The following table holds calculated values. It gives the minimum direct gaps for 9 crystals that contain caesium. The calculations used PBE in PySCF 2.15.1. The geometries come from an earlier relaxation with PBEsol, a separate method. Unlike the other columns, the mean atomic mass does not come from the calculations. It is read off the formula.

| crystal | mean atomic mass (u) | minimum direct gap (eV) |
|---|---|---|
| CsRbSnF6 (P3m1) | 50.1 | 5.5 |
| CsCl (CsCl type) | 84.2 | 5.4 |
| CsRbTiF6 (P3m1) | 42.2 | 5.0 |
| CsCl (zinc blende) | 84.2 | 4.6 |
| Cs2KBiCl6 (Fm-3m) | 72.7 | 4.0 |
| CsPbCl3 (Pnma) | 89.3 | 3.4 |
| Cs2TeCl6 (Fm-3m) | 67.3 | 2.8 |
| Cs2GePbBr6 (Fm-3m) | 102.5 | 0.9 |
| Cs2SnPbI6 (P4/m) | 135.3 | 0.6 |

The minimum direct gap ranges from 0.6 eV for Cs2SnPbI6 to 5.5 eV for CsRbSnF6. As a rule, a higher mean atomic mass goes with a smaller minimum direct gap in this table. CsCl (CsCl type) and Cs2TeCl6 form an exception. CsCl (CsCl type) has the higher mean atomic mass of the two, with 84.2 u against 67.3 u. Its minimum direct gap, however, is larger, with 5.4 eV against 2.8 eV. The mean minimum direct gap is 1.6 eV for the 3 crystals that contain lead. It is 4.5 eV for all other crystals.